## Computed values of surface energy and mean nearest-neighbour distance for films with (111) faces

This table holds calculated surface energy and mean nearest-neighbour distance for 8 films with (111) faces. I ran the calculations in UPET at the PET-OMat-S level.

| crystal | crystal structure | film | surface energy (J/m²) | mean nearest-neighbour distance (Å) |
|---|---|---|---|---|
| Th3Na(111) | Cu3Au type | 11.4 Å | 0.762 | 3.45 |
| Ta(111) | bcc | 7.6 Å | 2.542 | 2.70 |
| Ag2Ru(111) | antifluorite | 14.4 Å | 0.774 | 2.66 |
| Ga2Au(111) | antifluorite | 10.7 Å | 0.507 | 2.66 |
| VPt3(111) | Cu3Au type | 9.1 Å | 1.562 | 2.66 |
| Co(111) | fcc | 18.3 Å | 2.061 | 2.46 |
| NiSi2(111) | fluorite | 18.7 Å | 1.098 | 2.33 |
| CoSi2(111) | fluorite | 12.2 Å | 1.280 | 2.31 |

I see no clear relation between the mean nearest-neighbour distance and the surface energy in this table.